## Calculated minimum direct gaps of crystals of three elements

Calculations with PBE in VASP were carried out for 8 crystals of three elements. The table gives the resulting minimum direct gaps. The mean atomic mass listed in the table is not a calculated result. It follows directly from the chemical formula.

| crystal | structure | mean atomic mass (u) | minimum direct gap (eV) |
|---|---|---|---|
| Ge3Sn3N8 | R-3m | 49.0 | 0.3 |
| Sr2HN | R-3m | 47.6 | 1.8 |
| K4P3I3 | Cm | 63.0 | 1.9 |
| Al2TeO6 | P4_2/mnm | 30.8 | 1.9 |
| In2MoO6 | P4_2/mnm | 46.8 | 0.9 |
| Al3B2P5 | Imm2 | 25.7 | 0.6 |
| ZrGeO4 | P2_1/m | 38.0 | 3.9 |
| BaFe2S4 | I4/m | 53.9 | 0.7 |

Comparing the mean atomic mass with the minimum direct gap across the table reveals no clear pattern. Averaged over the 3 crystals that contain oxygen, the minimum direct gap is 2.2 eV. For the others the average is 1.1 eV. The largest minimum direct gap in the table belongs to ZrGeO4, at 3.9 eV. The smallest belongs to Ge3Sn3N8, at 0.3 eV.